**Crystals that contain nitrogen: calculated density of states near the Fermi level and maximum atomic spin moment**

For 8 crystals that contain nitrogen, the density of states near the Fermi level and maximum atomic spin moment given below were obtained from optB86b-vdW calculations performed in VASP. Before these calculations, all structures were relaxed with PBEsol.

```
crystal           DOS within 0.2 eV of the Fermi level (states/eV per atom)  max. spin moment of an atom (μB)
Nb4CrN5 (I4/mmm)                                                       0.45                              2.57
Ti2CrN3 (Immm)                                                         0.36                              2.03
ZrCr2N3 (P-3m1)                                                        0.36                              2.39
TiCrN2 (P4/mmm)                                                        0.38                              2.29
Nb4VN5 (I4/mmm)                                                        0.56                              1.01
Ti3CrN4 (C2/m)                                                         0.36                              1.48
Hf3CrN4 (C2/m)                                                         0.25                              0.98
Nb3CrN4 (C2/m)                                                         0.51                              2.25
```

The maximum atomic spin moment shows no systematic dependence on the density of states near the Fermi level among these crystals. The density of states near the Fermi level of Nb4VN5, 0.56 states/eV per atom, is the highest density of states near the Fermi level in the set. At the other end lies Hf3CrN4, with 0.25 states/eV per atom.